# Calculated work function and density of states near the Fermi level for sheets that contain oxygen

The table below lists work function and density of states near the Fermi level for 6 sheets that contain oxygen. All values are calculated, using r2SCAN+D3(BJ) in GPAW 26.7.0.

| crystal | form | work function (eV) | DOS within 0.2 eV of the Fermi level (states/eV per atom) |
|---|---|---|---|
| CoO2 | single layer | 8.0 | 0.659 |
| CuO2 | 4 layers | 7.8 | 1.046 |
| IrO2 | parallel, O over a deeper O | 6.6 | 0.822 |
| TiClO | single layer | 5.1 | 0.513 |
| TiBrO | single layer | 4.8 | 0.522 |
| In2O | turned 180°, In over In | 4.2 | 0.114 |

Work function and density of states near the Fermi level tend to go together. Where the work function is larger, the density of states near the Fermi level is usually higher too. CoO2 and CuO2 go against this. CoO2 has the larger work function of the two (8.0 eV against 7.8 eV), but its density of states near the Fermi level is lower: 0.659 states/eV per atom against 1.046 states/eV per atom. The work function ranges from 4.2 eV for In2O to 8.0 eV for CoO2.